In this example we look at 12 crystals that contain aluminium. For each of them the table gives the elastic constant C11, volume per atom and elastic constant C13, all calculated with MACE-MPA-0 using MACE.

| crystal | C11 (GPa) | volume per atom (Å³) | C13 (GPa) |
|---|---|---|---|
| Al5Sb2As3 (R3m) | 106.9 | 25.68 | 39.97 |
| AlIn2Sb2P (I-4m2) | 87.3 | 30.57 | 41.91 |
| AlGaS3 (R-3) | 148.0 | 18.26 | 48.41 |
| Al7GaCu4 (R3m) | 162.5 | 16.19 | 61.34 |
| AlGaB2As4 (P-42m) | 104.3 | 18.54 | 63.55 |
| Al2B4PN5 (P3m1) | 447.4 | 8.94 | 70.05 |
| Al3AsP2 (I-4m2) | 159.2 | 21.49 | 76.20 |
| AlMo (R-3m) | 213.4 | 15.45 | 76.98 |
| Ti2AlCu (I4/mmm) | 133.2 | 15.37 | 96.21 |
| AlNiCu (I-4m2) | 113.3 | 14.35 | 102.65 |
| Al2CoPt (P4/mmm) | 299.4 | 13.24 | 175.90 |
| Al2PtIr (P4/mmm) | 388.2 | 14.22 | 202.69 |

There is a clear inverse trend between the elastic constant C13 and the volume per atom. On the whole, the crystals with a higher elastic constant C13 show a smaller volume per atom. The comparison of Al3AsP2 with Al7GaCu4 goes against the trend. Although Al3AsP2 has the higher elastic constant C13 of the two, 76.20 GPa rather than 61.34 GPa, its volume per atom is larger: 21.49 Å³ against 16.19 Å³. Of all the crystals listed, Al2PtIr has the highest elastic constant C13 (202.69 GPa) and Al5Sb2As3 the lowest (39.97 GPa).